# Calculated elastic constant C12, mean nearest-neighbour distance and density for crystals of space group F-43m

The table below lists the elastic constant C12, mean nearest-neighbour distance and density of 13 crystals of space group F-43m, all calculated with SevenNet-l3i5 in SevenNet 0.13.0.

\begin{tabular}{lrrr}
\hline
crystal & C12 (GPa) & mean nearest-neighbour distance (Å) & density (g/cm³) \\
\hline
ZrAlIr4 & 251 & 2.75 & 14.7 \\
MnCoNiGe & 193 & 2.49 & 8.5 \\
AlNiWMo & 188 & 2.65 & 10.6 \\
TaMnAlIr & 184 & 2.66 & 13.1 \\
GaNiCuPd & 169 & 2.57 & 9.5 \\
Zn4SiSnO8 & 141 & 1.90 & 5.7 \\
Fe2PtSn & 136 & 2.69 & 11.8 \\
MgZrAlRu & 116 & 2.82 & 5.8 \\
TiSiO4 & 95 & 1.66 & 1.8 \\
BaSrTaInO6 & 89 & 2.21 & 7.1 \\
HfGeO4 & 82 & 1.78 & 3.4 \\
In5CuSe8 & 49 & 2.64 & 5.7 \\
CsRbHfCl6 & 8 & 2.75 & 3.4 \\
\hline
\end{tabular}

ZrAlIr4 has the highest elastic constant C12 in the table, at 251 GPa, while CsRbHfCl6 has the lowest elastic constant C12, at 8 GPa. A higher elastic constant C12 tends to go with a higher density, although not in every case. Comparing MnCoNiGe and Fe2PtSn shows an exception. The elastic constant C12 is higher for MnCoNiGe (193 GPa) than for Fe2PtSn (136 GPa). The density, however, is lower for MnCoNiGe (8.5 g/cm³) than for Fe2PtSn (11.8 g/cm³).